I used the unnamed code with PBE+D3(BJ) to calculate the shear modulus and elastic constant C11 for 14 crystals of space group P3m1. The table gives the values I obtained.

| crystal | shear modulus (GPa) | C11 (GPa) |
|---|---|---|
| In8Se5S3 | 15 | 67 |
| Ga2Tl2Se3S | 15 | 67 |
| Ti4Te3Se3S2 | 11 | 72 |
| ZrHf2Te3Se3 | 24 | 84 |
| Ga4TeSeS2 | 20 | 93 |
| Al4TeSeS2 | 19 | 95 |
| Al8Se5S3 | 19 | 99 |
| Re2TeSe2S | 27 | 103 |
| Ti2Se3S | 32 | 124 |
| TiSnSeS3 | 25 | 130 |
| Zr2SeS3 | 27 | 130 |
| SiSeS | 31 | 183 |
| W2Mo2TeSe7 | 43 | 187 |
| NbWSeS3 | 37 | 202 |

When I compared the elastic constant C11 with the shear modulus, a higher elastic constant C11 was most of the time linked to a higher shear modulus. I noticed at least one case that does not fit. With 99 GPa, the elastic constant C11 of Al8Se5S3 is higher than the 84 GPa of ZrHf2Te3Se3, but the shear modulus of Al8Se5S3 is lower, at 19 GPa against 24 GPa. At the top of the range for shear modulus is W2Mo2TeSe7 with 43 GPa, and at the bottom is Ti4Te3Se3S2 with 11 GPa.